These are calculated values, not measured ones: formation energy, density and minimum direct gap for 12 crystals that contain zirconium, computed with r2SCAN using the unnamed code. Calculations of this kind do not show whether all of these crystals can be made, and some of them exist only on paper.

\begin{tabular}{lrrrr}
\hline
crystal & structure & formation energy (eV/atom) & density (g/cm³) & minimum direct gap (eV) \\
\hline
Zr3HfO8 & C222 & -3.723 & 5.6 & 4.62 \\
ZrO2 & fluorite & -3.691 & 6.2 & 4.29 \\
SrZrO3 & I4/mcm & -3.587 & 5.4 & 4.30 \\
Ca2ZrHfO6 & Fm-3m & -3.438 & 5.4 & 4.08 \\
Na2La2Zr3O10 & I4/mmm & -3.317 & 5.1 & 3.89 \\
Zr3GeO8 & C222 & -3.163 & 4.9 & 4.30 \\
ZrWO5 & Amm2 & -2.777 & 5.9 & 0.76 \\
ZrTiGe2O6 & I4mm & -2.345 & 4.7 & 3.03 \\
ZrGe3O8 & Cmmm & -2.196 & 5.9 & 2.66 \\
ZrPbBi2O6 & Pmm2 & -1.773 & 7.7 & 1.53 \\
Zr2As3PS12 & Pm & -0.644 & 2.8 & 1.61 \\
ZrMnIrGe & F-43m & -0.368 & 11.5 & 0.83 \\
\hline
\end{tabular}

The formation energy and the minimum direct gap tend to move in opposite directions in this table. An exception to this is Zr2As3PS12 compared with ZrWO5. Its formation energy is higher (-0.644 eV/atom against -2.777 eV/atom), and still its minimum direct gap (1.61 eV) is larger than that of ZrWO5 (0.76 eV). The extremes of the formation energy are ZrMnIrGe at -0.368 eV/atom and Zr3HfO8 at -3.723 eV/atom.